# Effective hole mass and minimum direct gap for a set of sheets that contain sulfur

Calculations with PBE+D3 in CP2K were carried out for 6 sheets that contain sulfur, and the resulting effective hole mass and minimum direct gap are tabulated below. Before the values were computed, the structures were relaxed with PBE+D3(BJ).

| crystal | form | hole mass (mₑ) | minimum direct gap (eV) |
|---|---|---|---|
| In2SeS | 4 layers | 2.469 | 0.7 |
| In6Se5S | 2 layers | 2.212 | 1.1 |
| SiS2 | 2 layers | 1.224 | 3.3 |
| Bi2Sb2Te2Se3S | 2 layers | 0.822 | 0.6 |
| SnS2 | single layer | 0.462 | 1.8 |
| CaBiS2F | single layer | 0.082 | 0.7 |

Of the crystals listed, SiS2 has the largest minimum direct gap (3.3 eV), while Bi2Sb2Te2Se3S has the smallest minimum direct gap (0.6 eV). For the crystals listed here, the effective hole mass cannot be predicted from the minimum direct gap in any clear way.